Here you will find 11 films that contain lithium, each with its mean nearest-neighbour distance, ionisation energy, surface energy and band gap. None of these values are measured. They come from PBEsol calculations run in VASP.

| crystal | crystal structure | film | mean nearest-neighbour distance (Å) | ionisation energy (eV) | surface energy (J/m²) | band gap (eV) |
|---|---|---|---|---|---|---|
| LiF(001) | rock salt | 22.0 Å | 1.996 | 7.670 | 0.35 | 7.0 |
| RbLiF2(001) | C2/c | 3.9 Å | 1.993 | 6.074 | 0.40 | 5.1 |
| LiBr(10-10) | wurtzite | 7.2 Å | 2.430 | 7.144 | 0.18 | 5.0 |
| LiNbO3(11-20) | R-3 | 5.2 Å | 1.886 | 7.153 | 0.59 | 3.7 |
| Li2PtF6(001) | P4_2/mnm | 13.7 Å | 1.943 | 6.919 | 0.32 | 2.3 |
| Li2TiO3(010) | C2/c | 4.3 Å | 1.903 | 6.093 | 2.33 | 2.2 |
| Li2Te(311) | antifluorite | 11.8 Å | 2.667 | 4.584 | 0.61 | 2.1 |
| LiAgF2(11-20) | P6_3/mmc | 5.9 Å | 2.000 | 6.213 | 0.52 | 1.8 |
| LiAgTe(110) | half-Heusler | 9.2 Å | 2.753 | 4.361 | 0.30 | 1.2 |
| Li2ZrN2(10-11) | P-3m1 | 7.5 Å | 1.940 | 3.390 | 2.14 | 1.0 |
| LiLaSb2(100) | P4/nmm | 6.5 Å | 2.884 | 3.315 | 1.00 | 0.5 |

The band gap ranges from 0.5 eV for LiLaSb2(100) to 7.0 eV for LiF(001). As a rule, the band gap is larger where the ionisation energy is higher. This is a tendency, not a strict law. Li2PtF6(001) and RbLiF2(001) go against this tendency. Li2PtF6(001) has the higher ionisation energy of the two (6.919 eV against 6.074 eV), yet its band gap (2.3 eV) is smaller than that of RbLiF2(001) (5.1 eV). With ionisation energies of 6.074 eV and 6.093 eV, RbLiF2(001) and Li2TiO3(010) are nearly alike in this respect. Their band gaps, however, are 5.1 eV and 2.2 eV. Of the crystals in the table, 4 contain fluorine. Their band gap averages 4.0 eV, while the other crystals average 2.2 eV.